## Computed outward shift of the neighbours, gap between filled and empty levels, maximum shift of a host atom and defect formation energy for point defects in crystals that contain silicon

For 9 point defects in crystals that contain silicon, the table gives the outward shift of the neighbours, gap between filled and empty levels, maximum shift of a host atom and defect formation energy, all calculated in VASP at the r2SCAN level.

```
crystal    crystal structure                                                defect  mean outward shift of neighbours (Å)  gap between filled and empty levels (eV)  max. shift of a host atom (Å)  defect formation energy (eV)
Si2GeSn                P-4m2                          Si vacancy, cell of 31 atoms                                −0.202                                     0.000                            0.4                          2.13
SiGe3                  P-6m2  Ge vacancy (next to 1 Ge and 3 Si), cell of 31 atoms                                −0.090                                     0.000                            0.3                          3.39
Si3Ge3N8                  R3                   Si-on-Ge antisite, cell of 28 atoms                                −0.090                                     3.622                            0.1                         −2.62
SiGe4SnN8               C2/m     Si-on-Ge antisite (6-fold site), cell of 28 atoms                                −0.062                                     1.942                            0.1                         −2.26
Si6GeC5                 P31m             C vacancy (site 1 of 2), cell of 35 atoms                                −0.060                                     0.000                            0.4                          4.51
ZrSi4GeN8                I-4            N vacancy (next to 2 Si), cell of 27 atoms                                −0.031                                     0.588                            0.3                          3.41
ZrSiS                 P4/nmm                          Si vacancy, cell of 23 atoms                                −0.001                                     0.000                            0.1                          1.94
Si5Ge                     Cm    Ge-on-Si antisite (site 5 of 10), cell of 36 atoms                                 0.033                                     0.608                            0.0                          0.16
Si11Sn                    Cm           Si vacancy (site 3 of 11), cell of 23 atoms                                 0.208                                     0.454                            0.9                          2.78
```

In most cases, the crystals with a larger gap between filled and empty levels show a lower defect formation energy. Not every pair fits. The gap between filled and empty levels of the N vacancy in ZrSi4GeN8 is larger than that of the Si vacancy in ZrSiS (0.588 eV against 0.000 eV), and still the defect formation energy of the N vacancy in ZrSi4GeN8 is higher (3.41 eV against 1.94 eV). For the 3 crystals that contain nitrogen, the mean gap between filled and empty levels comes to 2.051 eV. The remaining crystals average 0.177 eV. These are neutral defects, with energies given for exchange of atoms with the pure elements.